The following table covers 11 point defects in crystals that contain molybdenum. Their substitution energy and density of states near the Fermi level are not measured values but results of PBEsol calculations that I carried out with GPAW 26.7.0.

```
crystal    crystal structure                      defect  substitution energy (eV)  DOS within 0.4 eV of the Fermi level (states/eV per atom)
W3MoSi8                 P2/m  Ta-doped, cell of 24 atoms                    −0.124                                                       0.19
MoSi4C5                 P3m1   B-doped, cell of 40 atoms                     1.371                                                       0.20
HfTaMoSi6                 P2  Pb-doped, cell of 36 atoms                     5.942                                                       0.34
MoP                  WC type  Se-doped, cell of 36 atoms                     1.439                                                       0.40
Ga2Mo2C             P6_3/mmc  Ge-doped, cell of 40 atoms                    −0.035                                                       0.41
Hf2Mo2C3                 R3m  Fe-doped, cell of 28 atoms                     0.559                                                       0.42
CrMoCN                 P-6m2   O-doped, cell of 32 atoms                    −2.157                                                       0.46
Mo3Si                  Pm-3n  As-doped, cell of 32 atoms                     1.137                                                       0.49
WMoN2                   Pmm2  Sn-doped, cell of 32 atoms                     3.390                                                       0.52
AlPtMo6                 Pm-3  In-doped, cell of 32 atoms                     1.491                                                       0.67
TaCo4Mo                F-43m  Au-doped, cell of 24 atoms                     1.276                                                       1.51
```

Sorting the crystals by density of states near the Fermi level does not bring their substitution energies into any recognizable pattern. The mean density of states near the Fermi level is 0.30 states/eV per atom for the 4 crystals that contain silicon and 0.63 states/eV per atom for the others. The density of states near the Fermi level ranges from 0.19 states/eV per atom for Ta-doped W3MoSi8 to 1.51 states/eV per atom for Au-doped TaCo4Mo.